### Computed surface energy and mean nearest-neighbour distance for films that contain niobium

For 11 films that contain niobium, the surface energy and mean nearest-neighbour distance given below were obtained from PET-MAD-S 1.6 calculations carried out in UPET.

| crystal | crystal structure | film | surface energy (J/m²) | mean nearest-neighbour distance (Å) |
|---|---|---|---|---|
| Nb2N(11-20) | P-31m | 5.2 Å | 2.933 | 2.09 |
| TaNbC2(10-10) | R-3m | 5.4 Å | 3.546 | 2.04 |
| TaNb3Ru4(010) | Cmmm | 6.0 Å | 3.165 | 2.59 |
| NbW2(10-10) | CdI2 type | 3.9 Å | 3.402 | 2.49 |
| NbAs(100) | I4_1md | 5.2 Å | 2.441 | 2.56 |
| NbP2(100) | C2/m | 15.4 Å | 2.197 | 2.43 |
| YNbO4(110) | C2/c | 9.5 Å | 1.282 | 1.94 |
| NbN(11-20) | WC type | 10.3 Å | 3.303 | 2.17 |
| Nb2W3(010) | Fmmm | 6.8 Å | 2.992 | 2.73 |
| Nb2WMo2(100) | C2/m | 6.5 Å | 2.773 | 2.64 |
| TiNbN2(001) | I4_1/amd | 4.3 Å | 1.124 | 2.11 |

No clear relation between mean nearest-neighbour distance and surface energy is apparent in this table. Although the mean nearest-neighbour distance of Nb2N(11-20), 2.09 Å, is almost equal to that of TiNbN2(001), 2.11 Å, their surface energies differ clearly, at 2.933 J/m² and 1.124 J/m².